The table below lists the minimum direct gaps I have calculated so far for 16 crystals that contain boron, using LDA in FLEUR MaX-R8.1. Before these calculations, the structures had been relaxed with PBEsol. Unlike the other columns, the mean atomic mass needs no calculation beyond the formula.

| crystal | structure | minimum direct gap (eV) | mean atomic mass (u) |
|---|---|---|---|
| GaB2SbAs2 | I-4m2 | 0.15 | 60 |
| B3Sb2As | Imm2 | 1.23 | 58 |
| B2SbAs | P-4m2 | 0.90 | 55 |
| Al2BAs3 | P3m1 | 0.38 | 48 |
| BAs | wurtzite | 2.16 | 43 |
| Ga2BP3 | Imm2 | 1.02 | 41 |
| InBN2 | P3m1 | 0.85 | 38 |
| GaBP2 | P-4m2 | 0.62 | 36 |
| GaBP2 | R3m | 1.22 | 36 |
| GaBN2 | P3m1 | 3.39 | 27 |
| AlBP2 | R3m | 1.47 | 25 |
| BP | zinc blende | 3.39 | 21 |
| AlBPN | P3m1 | 1.30 | 21 |
| AlBN2 | P3m1 | 5.11 | 16 |
| NaBH4 | F-43m | 6.47 | 6 |
| NaBH4 | P4_2/nmc | 5.89 | 6 |

I find the largest minimum direct gap for NaBH4 (F-43m), at 6.47 eV, and the smallest minimum direct gap for GaB2SbAs2, at 0.15 eV. Broadly, a crystal with a higher mean atomic mass has a smaller minimum direct gap in these results. The trend does not hold for B3Sb2As and GaBP2 (P-4m2). Although the mean atomic mass of B3Sb2As is higher (58 u compared with 36 u), its minimum direct gap of 1.23 eV is larger than the 0.62 eV of GaBP2 (P-4m2). The 5 crystals that contain arsenic have a mean minimum direct gap of 0.96 eV, while the others average 2.79 eV. Down the group, the minimum direct gap goes down at every step: AlBN2 5.11 eV, GaBN2 3.39 eV, InBN2 0.85 eV.